### Table of elastic constant C33, elastic constant C44 and lattice parameter a for crystals of space group P4/mmm that contain carbon

The table below lists the elastic constant C33, elastic constant C44 and lattice parameter a of 12 crystals of space group P4/mmm that contain carbon, all calculated with PBEsol in VASP.

```
crystal    C33 (GPa)  C44 (GPa)   a (Å)
HfWC2          754.4        182  3.1581
NbMoC2         721.3        163  3.1043
Ti4CN3         625.0        184  2.9885
Hf2CN          607.2        185  3.2158
Zr2CN          541.3        164  3.2621
ZrTiC2         518.5        161  3.1907
TiSiCN         432.5        115  2.9813
Mn6ZnGeC2      347.2         69  3.7552
ZrAlC2         331.4         88  3.2246
MgScHC         305.3         87  3.2616
MgGaHC         222.0         53  3.0948
MgInHC         218.2         43  3.3811
```

- As a rule, though with exceptions, the elastic constant C44 is higher where the elastic constant C33 is higher.
- HfWC2 and Hf2CN go against this. HfWC2 has the higher elastic constant C33 of the two (754.4 GPa against 607.2 GPa), yet its elastic constant C44 is lower: 182 GPa against 185 GPa.
- The elastic constant C33 runs from 218.2 GPa for MgInHC up to 754.4 GPa for HfWC2.